Crystals of space group P3m1 that contain chlorine: band gap and formation energy

Calculated values (PBEsol, Quantum ESPRESSO) of the band gap and formation energy are tabulated for 9 crystals of space group P3m1 that contain chlorine. The mean atomic mass requires no calculation beyond the formula.

| crystal | band gap (eV) | mean atomic mass (u) | formation energy (eV/atom) |
|---|---|---|---|
| Zn2Hg2As2BrCl | 0.00 | 99.6 | -0.2709 |
| BeCdNCl | 0.46 | 42.7 | -0.3306 |
| Ca2SbCl | 1.35 | 59.3 | -1.4963 |
| LiAg2BrCl2 | 1.60 | 62.2 | -0.8547 |
| Li3Ag3BrCl5 | 1.41 | 50.1 | -1.1388 |
| Cd2AsCl | 0.00 | 83.8 | -0.3293 |
| Ni2PCl | 0.00 | 46.0 | -0.1751 |
| Cu4BrCl3 | 0.52 | 55.1 | -0.3822 |
| Zn2Hg2Sb2BrCl | 0.00 | 111.4 | -0.2088 |

Where the formation energy is higher, the band gap is mostly smaller. An exception is LiAg2BrCl2: its formation energy is higher than that of Ca2SbCl (-0.8547 eV/atom against -1.4963 eV/atom), yet its band gap is larger (1.60 eV against 1.35 eV).